**Formation energy, mean nearest-neighbour distance and density in a set of crystals that contain tin**

Here we have 15 crystals that contain tin, and for each of them the formation energy, mean nearest-neighbour distance and density as calculated with SevenNet-0. The calculations were run in SevenNet 0.13.0.

```
crystal,formation energy (eV/atom),mean nearest-neighbour distance (Å),density (g/cm³)
Cu5Au5Sn2 (P2_1),-0.0112,2.72,12.964
NiAg2Sn (Heusler),0.1523,2.83,9.396
TiMnCo4Sn2 (P4/nmm),-0.2498,2.60,8.666
MgMn3Ni8Sn4 (Pm-3m),-0.2178,2.62,8.378
Gd3SnC (Pm-3m),-0.6523,2.68,8.236
FeSn (P6/mmm),-0.0704,2.67,8.015
HfSnO4 (Pmmm),-2.6380,2.09,7.913
TlAuSnF6 (P3m1),-1.7877,2.16,7.069
Zr2SnPbO6 (R3m),-2.4652,2.11,6.558
GeSnO4 (Pnc2),-1.6160,1.92,6.449
SnSiO4 (P2_12_12),-1.9904,1.85,5.823
TiCu2SnO6 (R3),-1.5298,1.94,5.718
MgSn2O4 (Imma),-1.7750,2.12,5.457
Ti2SnPbS6 (P4/mmm),-0.7972,2.55,4.825
CaSnB2O6 (R-3),-2.4598,1.56,4.027
```

On the whole, crystals with a larger mean nearest-neighbour distance also have a higher density, though the pattern is not without exceptions. One exception is Ti2SnPbS6 compared with HfSnO4. Although the mean nearest-neighbour distance of Ti2SnPbS6 is larger, at 2.55 Å against 2.09 Å, its density of 4.825 g/cm³ is lower than the 7.913 g/cm³ of HfSnO4. MgSn2O4 and GeSnO4 also fail to follow the pattern. The values 2.12 Å and 1.92 Å give MgSn2O4 the larger mean nearest-neighbour distance, but MgSn2O4 reaches a density of 5.457 g/cm³, which is lower than the 6.449 g/cm³ of GeSnO4. The mean density is 5.992 g/cm³ for the 7 crystals that contain oxygen and 8.444 g/cm³ for all the others. The density spans from 4.027 g/cm³ for CaSnB2O6 up to 12.964 g/cm³ for Cu5Au5Sn2. Cu5Au5Sn2 and Gd3SnC have nearly the same mean nearest-neighbour distance, 2.72 Å and 2.68 Å, yet their densities differ clearly: 12.964 g/cm³ against 8.236 g/cm³.